Point defects in crystals that contain germanium: outward shift of the neighbours and maximum shift of a host atom from calculation

We calculated the outward shift of the neighbours and maximum shift of a host atom of 9 point defects in crystals that contain germanium using Tersoff as implemented in LAMMPS. The table below collects the values.

```
crystal,crystal structure,defect,mean outward shift of neighbours (Å),max. shift of a host atom (Å)
SiGe2,P3m1,"Si-on-Ge antisite (site 8 of 8), cell of 36 atoms",-0.035,0.04
SiGe,C2/m,"Si-on-Ge antisite, −1% biaxial strain in the (11-20) plane, cell of 36 atoms",-0.033,0.03
SiGe3,R-3m,"Ge-on-Si antisite, cell of 32 atoms",0.030,0.03
Si7Ge3,C2,"Ge-on-Si antisite (site 3 of 4), cell of 30 atoms",0.034,0.03
SiGe5,P6_3mc,"Ge vacancy (site 5 of 5), cell of 47 atoms",0.106,0.19
Si5Ge3,Cm,"Si vacancy (site 5 of 5), cell of 31 atoms",0.159,0.26
Si11Ge,Pmm2,"Si vacancy (site 5 of 7), cell of 23 atoms",0.198,0.26
Si2Ge,C2/m,"Si vacancy (site 4 of 4), cell of 35 atoms",0.205,0.24
Si3Ge,P3m1,"Si vacancy (next to 1 Ge and 3 Si), cell of 71 atoms",0.222,0.25
```

At one end of the range was the Si vacancy in Si3Ge, with an outward shift of the neighbours of 0.222 Å. At the other was the Si-on-Ge antisite in SiGe2, with −0.035 Å. The maximum shift of a host atom and the outward shift of the neighbours tended to go up together in this table. One exception was the Si-on-Ge antisite in SiGe2 compared with the Ge-on-Si antisite in SiGe3. Its maximum shift of a host atom was larger, at 0.04 Å versus 0.03 Å, but its outward shift of the neighbours, at −0.035 Å, was smaller than the 0.030 Å of the Ge-on-Si antisite in SiGe3.